The values of Poisson's ratio, mean nearest-neighbour distance and Young's modulus in this table are calculated, not measured. They come from PET-OMat-S runs in UPET for 12 crystals that contain palladium.

```
crystal      structure  Poisson's ratio  mean nearest-neighbour distance (Å)  Young's modulus (GPa)
Al2AgPdSn2       P-6m2            0.421                                 2.73                   30.6
ThAl8Pd4        I4/mmm            0.274                                 2.68                  164.6
Fe4CoPd5        P4/mmm            0.274                                 2.68                  191.3
CoAgPdSn            Pm            0.392                                 2.67                   68.8
Fe2Ni2PdIr3       Pmm2            0.239                                 2.60                  267.2
MnFeNi4Pd2      P4/mmm            0.291                                 2.58                  210.8
Ti4PdSi          P-6m2            0.348                                 2.56                  116.1
Co3NiPdPt         Pmm2            0.257                                 2.50                  223.5
Ni4Pd3Si            Pm            0.395                                 2.43                  112.3
MnPdSi           P-62m            0.344                                 2.42                  131.9
Fe2NiPdB2           Cm            0.321                                 2.10                  197.9
SrPd2O6          P-31m            0.334                                 2.04                   86.6
```

The mean nearest-neighbour distance ranges from 2.04 Å for SrPd2O6 to 2.73 Å for Al2AgPdSn2. In this set, the Young's modulus does not follow the mean nearest-neighbour distance in any clear way.